The substitution energy, change in volume per atom and distance to the site's neighbours of arsenic-doped crystals

The table lists 18 arsenic-doped crystals. For each one it gives the substitution energy, change in volume per atom and distance to the site's neighbours. All values were calculated with SevenNet-l3i5+D3(BJ) in SevenNet.

| crystal | crystal structure | defect | substitution energy (eV) | change in volume (%) | mean distance to neighbours (Å) |
|---|---|---|---|---|---|
| Pd3P2S8 | P-3m1 | As-doped, cell of 26 atoms | 1.2 | 2.01 | 2.2241 |
| TiSi3O8 | Immm | As-doped, cell of 36 atoms | 9.4 | 18.44 | 2.2843 |
| Mg4ZnO5 | C2/m | As-doped, cell of 30 atoms | 8.2 | 8.01 | 2.3504 |
| Ga3InSe2S2 | P3m1 | As-doped, cell of 32 atoms | 1.3 | 0.03 | 2.4066 |
| Al4TeSe2S | P3m1 | As-doped, cell of 32 atoms | 1.5 | -0.01 | 2.4100 |
| Al4Se3S | P3m1 | As-doped, cell of 32 atoms | 2.1 | 1.24 | 2.4247 |
| CuInS2 | P-4m2 | As-doped, cell of 32 atoms | 1.3 | 0.75 | 2.4427 |
| PtSn2S6 | P-3m1 | As-doped, cell of 36 atoms | 0.3 | 0.90 | 2.4448 |
| WMoSe2S2 | P-6m2 | As-doped, cell of 24 atoms | 0.9 | -0.37 | 2.5215 |
| ZnSe2 | Pa-3 | As-doped, cell of 24 atoms | 0.5 | -0.45 | 2.5221 |
| Li2CdSnS4 | Pmn2_1 | As-doped, cell of 32 atoms | 2.1 | 0.97 | 2.5258 |
| Se | P3_221 | As-doped, cell of 27 atoms | 0.0 | -1.93 | 2.5271 |
| MoS2 | P6_3/mmc | As-doped, +0.75% biaxial strain in the (0001) plane, cell of 24 atoms | 1.4 | 0.20 | 2.5428 |
| W4Te3Se5 | P3m1 | As-doped, cell of 36 atoms | -0.1 | -0.93 | 2.5600 |
| Cd2TeSe | P3m1 | As-doped, cell of 36 atoms | 1.0 | -0.91 | 2.5696 |
| LaClO | P4/nmm | As-doped, cell of 24 atoms | 8.0 | 5.97 | 2.6622 |
| ZrSnS4 | P-3m1 | As-doped, cell of 36 atoms | 1.4 | 0.23 | 2.6945 |
| Te | P3_121 | As-doped, cell of 27 atoms | 0.0 | -4.61 | 2.9382 |

- The substitution energy ranges from -0.1 eV for As-doped W4Te3Se5 up to 9.4 eV for As-doped TiSi3O8.
- Sort the crystals by change in volume per atom, and the substitution energy mostly climbs along with it.
- The tendency does not hold for As-doped Pd3P2S8 and As-doped Al4TeSe2S. With 2.01 % against -0.01 %, As-doped Pd3P2S8 has the larger change in volume per atom, but with 1.2 eV against 1.5 eV, its substitution energy is lower.
- The 3 crystals that contain oxygen have a mean substitution energy of 8.5 eV. The others average 1.0 eV.

Each defect is neutral. Its energy is given for atoms exchanged with the pure elements.